## Table of calculated change in volume per atom, density of states near the Fermi level and distance to the site's neighbours: point defects in crystals that contain ruthenium

The change in volume per atom, density of states near the Fermi level and distance to the site's neighbours of 14 point defects in crystals that contain ruthenium are listed in the table below. All values were calculated with PBEsol in the unnamed plane-wave code.

| crystal | crystal structure | defect | change in volume (%) | DOS within 0.4 eV of the Fermi level (states/eV per atom) | mean distance to neighbours (Å) |
|---|---|---|---|---|---|
| Al6Cu3IrRu4 | Amm2 | 16.7% Sn | 5.83 | 0.534 | 2.7340 |
| Sr2RuO4 | I4/mmm | Sb-doped, cell of 35 atoms | 1.94 | 0.377 | 1.9628 |
| RuO2 | rutile | 6.25% Cd | 1.76 | 0.658 | 2.1654 |
| VRu | CsCl type | Mo-doped, cell of 32 atoms | 0.94 | 1.329 | 2.7176 |
| SrRuO3 | Imma | F-doped, cell of 30 atoms | 0.87 | 0.580 | 2.1216 |
| Co5Ir5Ru2 | P3m1 | 16.7% Pt | 0.65 | 1.174 | 2.6145 |
| NbRu3 | Cu3Au type | 11.1% Zr | 0.55 | 1.116 | 2.7714 |
| TiVRuC | P-3m1 | 25% Ir | 0.25 | 0.685 | 2.7900 |
| Al4CuRu | I422 | Ni-doped, cell of 24 atoms | 0.16 | 0.495 | 2.4999 |
| Ti4NbRu5 | P4/m | Mo-doped, cell of 30 atoms | 0.14 | 0.571 | 2.6827 |
| Al3Ru2 | I4/mmm | Ga-doped, cell of 45 atoms | 0.02 | 0.332 | 2.7702 |
| RuSi | CsCl type | Cu-doped, cell of 32 atoms | 0.01 | 0.228 | 2.5086 |
| BaRuO3 | P6_3mc | 16.7% F | -0.36 | 0.531 | 2.1631 |
| Al2CuRu | P4/mmm | Si-doped, cell of 32 atoms | -0.52 | 0.298 | 2.7209 |

The distance to the site's neighbours and the density of states near the Fermi level do not appear to be related in any systematic way here. When the table is divided into the 4 crystals that contain oxygen and the others, mean distances to the site's neighbours of 2.1032 Å and 2.6810 Å are found, respectively.